The table lists density and density of states near the Fermi level for 17 crystals that contain indium, calculated with HSE06 in the unnamed code.

```
crystal	density (g/cm³)	DOS within 0.2 eV of the Fermi level (states/eV per atom)
Ga3InBBi5 (R3m)	7.4	0.08
AlIn3Sb3N (P3m1)	5.5	0.11
Hf2InC (R3m)	11.4	0.18
InCu5 (R32)	8.8	0.23
InAg2 (Cmcm)	9.5	0.24
InAg3 (I4/mmm)	9.7	0.26
HfInCu2 (Heusler)	10.7	0.27
In2Pt (antifluorite)	10.7	0.33
In3Cu2 (P-3m1)	8.0	0.34
InCo4Sn2Sb (I4/mmm)	8.8	0.34
InNi6Sn (P-6m2)	9.7	0.38
In2Rh (P4/mmm)	8.8	0.38
LiInSn (half-Heusler)	5.9	0.39
InCu4Sn2Sb (I4/mmm)	7.6	0.44
In3Ir2 (P-3m1)	12.5	0.49
In3Rh2 (P-3m1)	9.6	0.53
Y3Mg2In (P-3m1)	4.4	0.64
```

The density of states near the Fermi level ranges from 0.08 states/eV per atom for Ga3InBBi5 to 0.64 states/eV per atom for Y3Mg2In. Sorting the entries by density of states near the Fermi level does not produce any clear trend in density.